**Table of substitution energy, maximum gap near the Fermi level and maximum atomic spin moment for carbon-doped crystals**

This table collects substitution energy, maximum gap near the Fermi level and maximum atomic spin moment for 13 carbon-doped crystals, all obtained from PBE calculations in the unnamed plane-wave code.

| crystal | crystal structure | defect | substitution energy (eV) | max. gap near the Fermi level (eV) | max. spin moment of an atom (μB) |
|---|---|---|---|---|---|
| Al3GaIn2N6 | P3m1 | C-doped, cell of 36 atoms | 4.2 | 0.888 | 0.3 |
| AlN | wurtzite | C-doped, cell of 48 atoms | 4.6 | 3.258 | 0.3 |
| Zr3Hf3N4O6 | Cm | C-doped, cell of 32 atoms | 4.2 | 2.015 | 0.4 |
| Si3N4 | P31c | C-doped, cell of 28 atoms | 3.5 | 3.321 | 0.4 |
| Si3Ge3N8 | Cc | C-doped, cell of 28 atoms | 2.5 | 2.167 | 0.4 |
| Si2N2O | Cmc2_1 | C-doped, cell of 40 atoms | 3.5 | 3.470 | 0.4 |
| ScGa2N3 | P6_3mc | C-doped, cell of 48 atoms | 3.3 | 1.236 | 0.4 |
| Mg2SiSnN4 | I-4 | C-doped, cell of 40 atoms | 3.6 | 1.020 | 0.4 |
| Li3N | P6/mmm | C-doped, +1% biaxial strain in the (0001) plane, cell of 32 atoms | 3.6 | 0.561 | 0.4 |
| ScAlGa4N6 | Cm | C-doped, cell of 36 atoms | 4.1 | 1.335 | 0.4 |
| HfGe5N8 | Pm | C-doped, cell of 28 atoms | 2.3 | 0.639 | 0.4 |
| Al5GaN6 | Cm | C-doped, cell of 36 atoms | 4.4 | 2.831 | 0.3 |
| Ti4SN4O | Cm | C-doped, cell of 30 atoms | 3.7 | 0.996 | 0.3 |

Crystals with a larger maximum atomic spin moment mostly have a lower substitution energy. One exception is C-doped Zr3Hf3N4O6 against C-doped Ti4SN4O: C-doped Zr3Hf3N4O6 has the larger maximum atomic spin moment (0.4 μB against 0.3 μB), yet its substitution energy is higher (4.2 eV against 3.7 eV). C-doped AlN has the highest substitution energy in the table, 4.6 eV, and C-doped HfGe5N8 the lowest, 2.3 eV. For the 4 crystals that contain aluminium, the mean substitution energy is 4.3 eV, compared with 3.4 eV for the others. The defects are neutral. Their energies are for atoms exchanged with the pure elements.